# Mean nearest-neighbour distance and surface energy of films that contain cadmium

UPET 0.3.1 was used with PET-OMat-S+D3(BJ) to calculate mean nearest-neighbour distance and surface energy. The calculations cover 9 films that contain cadmium. The table below gives the results.

```
crystal             crystal structure    film  mean nearest-neighbour distance (Å)  surface energy (J/m²)
Ba2CdAs2(100)                  Cmc2_1   9.1 Å                                 2.88                   0.83
MgCd2Se3(100)                   I-4m2   4.3 Å                                 2.56                   0.45
Cd5Te2Se3(100)                   Imm2   4.5 Å                                 2.64                   0.35
Cd2HgTe2Se(11-20)                P3m1   4.5 Å                                 2.69                   0.29
CdTe(10-10)                  wurtzite   8.1 Å                                 2.78                   0.32
MgZn2Cd2Te5(11-20)                R3m   6.7 Å                                 2.69                   0.41
CdHgSeS(11-20)                    R3m   4.2 Å                                 2.51                   0.34
ZnCd2Hg3Te3S3(010)                 Cm  13.0 Å                                 2.52                   0.32
ZnCdSe2(11-20)                    R3m  16.8 Å                                 2.49                   0.44
```

- Knowing the mean nearest-neighbour distance of a crystal in this table says little about its surface energy.
- For Ba2CdAs2(100), the surface energy is 0.83 J/m². No other crystal in the table reaches this value. At the other end, Cd2HgTe2Se(11-20) has the lowest surface energy, 0.29 J/m².
- Averaged over the 5 crystals that contain tellurium, the surface energy is 0.34 J/m². Averaged over the others, it is 0.52 J/m².